## Crystals with the Heusler structure: formation energy and lattice parameter a

Values of formation energy and lattice parameter a are given for 9 crystals with the Heusler structure. All were obtained from PBEsol calculations performed with CP2K.

```
crystal  formation energy (eV/atom)  a (Å)
ZrCdCu2                     -0.1954  6.327
V2FeW                       -0.0649  5.900
NaLi2Sb                     -0.5465  6.844
LiRu2W                      -0.0119  5.985
Li2AlAg                     -0.1471  6.194
AlFe2Mo                     -0.1501  5.787
LuPd2Sn                     -0.8641  6.668
Li2AgBi                     -0.3353  6.655
LiIn2Ru                     -0.1266  6.464
```

A higher formation energy tends to accompany a smaller lattice parameter a, though not in every case. Although LiRu2W has a higher formation energy than AlFe2Mo (-0.0119 eV/atom and -0.1501 eV/atom), its lattice parameter a of 5.985 Å is larger than the 5.787 Å of AlFe2Mo. The highest and lowest values of the formation energy are those of LiRu2W (-0.0119 eV/atom) and LuPd2Sn (-0.8641 eV/atom).